What follows is a table of substitution energy, change in volume per atom and distance to the site's neighbours for 15 point defects in crystals that contain carbon, computed with MACE-MPA-0 in MACE 0.3.16.

| crystal | crystal structure | defect | substitution energy (eV) | change in volume (%) | mean distance to neighbours (Å) |
|---|---|---|---|---|---|
| Y2CBrN3 | Cmmm | S-doped, cell of 28 atoms | 0.7 | 4.716 | 2.5876 |
| TaNb2CN2 | I4mm | S-doped, cell of 30 atoms | 1.1 | 3.359 | 2.5132 |
| Zr2AlC | P6_3/mmc | P-doped, cell of 32 atoms | 0.2 | 2.057 | 2.4590 |
| ZrHf3C2N2 | I4/mmm | S-doped, cell of 32 atoms | 1.9 | 2.469 | 2.4420 |
| HfTa2C3 | Immm | P-doped, cell of 30 atoms | 1.2 | 2.305 | 2.4064 |
| Hf5C2N3 | C2/m | O-doped, cell of 30 atoms | −1.5 | 0.196 | 2.3538 |
| TaNbC2 | P-6m2 | Pb-doped, cell of 36 atoms | 5.0 | 1.730 | 2.3020 |
| Ti2CN | P4/mmm | P-doped, cell of 32 atoms | 1.5 | 3.014 | 2.2956 |
| Ta3Nb2C5 | R-3m | Ti-doped, cell of 40 atoms | −1.0 | −0.613 | 2.2209 |
| Si4GeC3 | P-43m | P-doped, cell of 32 atoms | −1.1 | −1.809 | 2.1934 |
| MoSiC2 | P-4m2 | Sb-doped, cell of 32 atoms | 0.9 | 1.478 | 2.1753 |
| Nb2C | CdI2 type | V-doped, cell of 27 atoms | 0.3 | −1.061 | 2.1126 |
| TaNb3C3 | R3m | V-doped, cell of 28 atoms | 0.2 | −1.183 | 2.0633 |
| AgBC4N4 | P-43m | Ga-doped, cell of 40 atoms | 2.1 | 4.967 | 1.9557 |
| Si4Ge3C | R3m | Co-doped, cell of 32 atoms | 0.4 | −1.707 | 1.7550 |

The substitution energy and the change in volume per atom mostly move together in this table, with a higher substitution energy usually meaning a larger change in volume per atom. Compare Pb-doped TaNbC2 with S-doped Y2CBrN3: the substitution energy is 5.0 eV for Pb-doped TaNbC2 and 0.7 eV for S-doped Y2CBrN3, so Pb-doped TaNbC2 has the higher substitution energy. Even so, its change in volume per atom of 1.730 % is smaller than the 4.716 % of S-doped Y2CBrN3. Of the crystals in the table, Pb-doped TaNbC2 has the highest substitution energy (5.0 eV) and O-doped Hf5C2N3 the lowest substitution energy (−1.5 eV).

These are neutral defects, with energies given for exchange of atoms with the pure elements.